# Point defects in crystals that contain europium: computed change in volume per atom, maximum atomic spin moment and distance to the site's neighbours

For 8 point defects in crystals that contain europium, change in volume per atom, maximum atomic spin moment and distance to the site's neighbours were calculated with PBE in VASP. The table sums up what came out.

| crystal | crystal structure | defect | change in volume (%) | max. spin moment of an atom (μB) | mean distance to neighbours (Å) |
|---|---|---|---|---|---|
| EuPb3Te4 | Pm-3m | 12.5% Sb | -1.01 | 6.508 | 3.2192 |
| EuTe | I4/mmm | 25% Yb, −2% biaxial strain in the (001) plane | -0.64 | 6.609 | 3.1961 |
| EuS | rock salt | 25% Sb | 10.99 | 6.543 | 3.0208 |
| EuPbS2 | R-3m | 25% Li | -3.34 | 6.479 | 2.9611 |
| EuAg4Sb2 | R-3m | 25% Au | 0.52 | 6.573 | 2.9186 |
| EuAgAs | P6_3/mmc | 25% Sn | 3.82 | 6.562 | 2.6566 |
| EuZn2Ge2 | P4/nmm | 12.5% Cu | -1.32 | 6.533 | 2.5425 |
| EuNi2As2 | I4/mmm | 25% Cu | 1.68 | 6.486 | 2.4328 |

Knowing the maximum atomic spin moment of a crystal here tells you little about its distance to the site's neighbours. For distance to the site's neighbours, the range runs from 2.4328 Å for EuNi2As2 with 25% Cu up to 3.2192 Å for EuPb3Te4 with 12.5% Sb.